### Computed density, mean nearest-neighbour distance and Young's modulus for crystals that contain antimony

This table covers 9 crystals that contain antimony. Its columns give the density, mean nearest-neighbour distance and Young's modulus, computed with PET-OMat-S+D3(BJ) using UPET 0.3.1. The mean atomic mass is given by the composition. The calculations do not produce it.

<table>
<tr><th>crystal</th><th>structure</th><th>density (g/cm³)</th><th>mean atomic mass (u)</th><th>mean nearest-neighbour distance (Å)</th><th>Young's modulus (GPa)</th></tr>
<tr><td>Y3Al3InSbN8</td><td>Pm</td><td>5.217</td><td>44</td><td>1.98</td><td>130</td></tr>
<tr><td>Sb4Te5Se</td><td>P2/m</td><td>6.478</td><td>120</td><td>3.00</td><td>39</td></tr>
<tr><td>Na3SbS3</td><td>R3c</td><td>3.135</td><td>41</td><td>2.62</td><td>44</td></tr>
<tr><td>Al5Ga3Sb2As6</td><td>Cm</td><td>4.436</td><td>65</td><td>2.48</td><td>93</td></tr>
<tr><td>BiSbSe2I2</td><td>P2_1/m</td><td>6.553</td><td>124</td><td>2.87</td><td>23</td></tr>
<tr><td>Ga3SbAsP</td><td>Cm</td><td>5.086</td><td>73</td><td>2.44</td><td>93</td></tr>
<tr><td>Al5In3Sb4As2P2</td><td>Cm</td><td>4.529</td><td>74</td><td>2.52</td><td>72</td></tr>
<tr><td>Bi2Sb2Te3S3</td><td>Cm</td><td>6.593</td><td>114</td><td>2.81</td><td>45</td></tr>
<tr><td>ScSb3Te5Se</td><td>Pm</td><td>6.184</td><td>113</td><td>2.88</td><td>47</td></tr>
</table>

Y3Al3InSbN8 has the highest Young's modulus here, 130 GPa. BiSbSe2I2 has the lowest, 23 GPa. Now compare the Young's modulus with the mean nearest-neighbour distance. Crystals whose Young's modulus is higher mostly have a smaller mean nearest-neighbour distance. This is a tendency, not a strict rule. ScSb3Te5Se and Na3SbS3 break the pattern. The Young's modulus of ScSb3Te5Se is higher: 47 GPa against 44 GPa. But its mean nearest-neighbour distance is larger: 2.88 Å against 2.62 Å. Take the 3 crystals that contain aluminium as one group. Their Young's modulus averages 98 GPa. Everything else averages 48 GPa.